# Crystals of four elements, calculated static permittivity, formation energy, volume per atom and density

Using the unnamed code with PBEsol, we computed the static permittivity, formation energy, volume per atom and density of 6 crystals of four elements. The table gives the values.

```
crystal            static relative permittivity  formation energy (eV/atom)  volume per atom (Å³)  density (g/cm³)
Sr2TaAlO6 (Fm-3m)                         25.81                       -3.17                11.724            6.787
Sc2TiSnO7 (Cm)                            12.29                       -2.90                13.664            4.071
Ba2ZrPbO6 (Fm-3m)                         50.54                       -2.58                15.064            7.375
La2YCu3O6 (C2/m)                          12.28                       -2.34                16.770            5.391
Si2GeSnO8 (P1)                             5.25                       -2.17                15.446            3.364
Zn3CdSeS3 (P3m1)                           9.58                       -0.72                21.294            4.715
```

There was a general trend in the table for the static permittivity to be higher when the density was higher. The trend did not hold for La2YCu3O6 and Sc2TiSnO7: La2YCu3O6 had the higher density (5.391 g/cm³, against 4.071 g/cm³ for Sc2TiSnO7), but its static permittivity, 12.28, was lower than that of Sc2TiSnO7, 12.29. The density ranged from 3.364 g/cm³ for Si2GeSnO8 to 7.375 g/cm³ for Ba2ZrPbO6.

The calculations did not establish that every crystal here can be made. Several are so far only on paper.